Formation energies for a set of crystals of space group I4mm

The table below lists the formation energies of 8 crystals of space group I4mm, as calculated with PBEsol in Quantum ESPRESSO. It should be kept in mind that the mean atomic mass depends only on the formula and is not a computed result.

| crystal | mean atomic mass (u) | formation energy (eV/atom) |
|---|---|---|
| Ru8Ge2BP | 83 | 0.0212 |
| HfTaNbC3 | 81 | -0.7841 |
| Ge3TeSeS | 76 | -0.1622 |
| TaNbS5 | 62 | -0.5060 |
| Al2CoRu | 53 | -0.6105 |
| Li2TlCuO2 | 52 | -1.1923 |
| TiWO5 | 45 | -2.4263 |
| Y2Sc4GaN7 | 38 | -1.6815 |

The formation energy ranges from -2.4263 eV/atom for TiWO5 to 0.0212 eV/atom for Ru8Ge2BP. Crystals with a higher mean atomic mass are generally found to have a higher formation energy as well, although the trend is not followed in every case. The trend does not hold for HfTaNbC3 and TaNbS5: although HfTaNbC3 has the higher mean atomic mass of the two (81 u against 62 u), its formation energy of -0.7841 eV/atom is lower than the -0.5060 eV/atom of TaNbS5.